Crystals of two elements compared by Fermi velocity, density of states near the Fermi level and maximum zone-centre phonon frequency without LO shift

For 10 crystals of two elements, the Fermi velocity, density of states near the Fermi level and maximum zone-centre phonon frequency without LO shift were calculated with PBEsol in VASP, and the results are collected below.

```
crystal,structure,mean Fermi velocity (×10⁵ m/s),DOS within 0.2 eV of the Fermi level (states/eV per atom),"max. phonon at Γ, no LO shift (cm⁻¹)"
LuH2,fluorite,7.2,0.191,1206.43
AlNi,Cmcm,6.2,0.418,409.06
NiSe,P4_2/mmc,2.5,0.404,315.84
NbZn,P4/mmm,6.1,0.477,253.76
CaCu2,I4/mmm,5.6,0.426,218.46
MgBi,WC type,10.1,0.523,200.56
TaNb,Cmmm,5.4,1.382,167.39
AuMo,CsCl type,3.5,1.571,113.59
CeC,rock salt,3.0,0.892,105.13
ThLa,CsCl type,3.6,2.036,83.92
```

The density of states near the Fermi level and the maximum zone-centre phonon frequency without LO shift largely run against each other: a higher density of states near the Fermi level usually comes with a lower maximum zone-centre phonon frequency without LO shift. AlNi and NiSe provide a counterexample. The density of states near the Fermi level of AlNi is higher (0.418 states/eV per atom against 0.404 states/eV per atom), but the maximum zone-centre phonon frequency without LO shift of AlNi is higher (409.06 cm⁻¹ against 315.84 cm⁻¹). Among these crystals, ThLa has the lowest maximum zone-centre phonon frequency without LO shift, 83.92 cm⁻¹, and LuH2 the highest, 1206.43 cm⁻¹.